**Calculated effective electron mass and band gap of crystals that contain zirconium**

For 11 crystals that contain zirconium, the effective electron mass and band gap were calculated with LDA using CP2K 2026.2. The results are tabulated below. All structures were taken from prior relaxations with PBE. Unlike the other columns, the mean atomic mass came from the formula rather than from the calculations.

| crystal | mean atomic mass (u) | electron mass (mₑ) | band gap (eV) |
|---|---|---|---|
| ZrO2 (P4_2/nmc) | 41 | 0.778 | 3.89 |
| NaLaZr2O6 (Amm2) | 44 | 0.747 | 3.32 |
| KLaZr2O6 (Pmm2) | 46 | 0.648 | 3.16 |
| KScZr2O6 (Pmm2) | 36 | 2.730 | 2.92 |
| Sc4ZrTi2O12 (R-3) | 29 | 2.373 | 2.88 |
| ZrTiPb2O6 (Amm2) | 65 | 0.310 | 2.11 |
| ZrTi2Pb3O9 (P4mm) | 64 | 0.914 | 1.80 |
| ZrTiN2O (Cc) | 37 | 1.311 | 1.56 |
| ZrTiMn2O6 (R3) | 34 | 2.114 | 1.22 |
| Zr2As3PS12 (Pm) | 46 | 0.745 | 0.78 |
| ZrTiNi2O6 (R3) | 35 | 2.480 | 0.71 |

- Of all entries, KScZr2O6 gave the largest effective electron mass (2.730 mₑ) and ZrTiPb2O6 the smallest (0.310 mₑ).
- Where the effective electron mass was larger, the mean atomic mass was usually lower.
- An exception appeared between KScZr2O6 and Sc4ZrTi2O12. The effective electron mass was 2.730 mₑ for KScZr2O6 and 2.373 mₑ for Sc4ZrTi2O12, but the mean atomic mass was 36 u and 29 u, so the mean atomic mass of KScZr2O6 was higher.